Formation energy, shear modulus, volume per atom and transverse speed of sound across crystals of space group Pnma

This data set contains 10 crystals of space group Pnma. For each, MACE 0.3.16 with MACE-MPA-0+D3(BJ) provides the calculated formation energy, shear modulus, volume per atom and transverse speed of sound.

```
crystal  formation energy (eV/atom)  shear modulus (GPa)  volume per atom (Å³)  transverse speed of sound (km/s)
LaLuSe3                       -2.01                 27.9                  26.4                             2.008
Y2Se2O                        -2.60                 30.4                  21.4                             2.363
Lu3NbO7                       -3.57                 75.1                  12.7                             2.940
Zn2BrN                        -0.49                 20.5                  18.1                             1.991
Al2SnO5                       -2.61                 58.9                  11.8                             3.649
ScTa3O9                       -3.14                 74.0                  11.3                             2.985
Y3NbO7                        -3.51                 69.6                  13.4                             3.622
MgGeO3                        -2.30                119.0                   9.3                             4.800
Al2GeO5                       -2.72                 78.1                  11.2                             4.508
Li3NO4                        -1.36                 37.3                   9.2                             4.087
```

A higher transverse speed of sound generally goes with a smaller volume per atom in this table. Compare LaLuSe3 with Zn2BrN: LaLuSe3 has a higher transverse speed of sound (2.008 km/s against 1.991 km/s), and still its volume per atom is larger (26.4 Å³ against 18.1 Å³).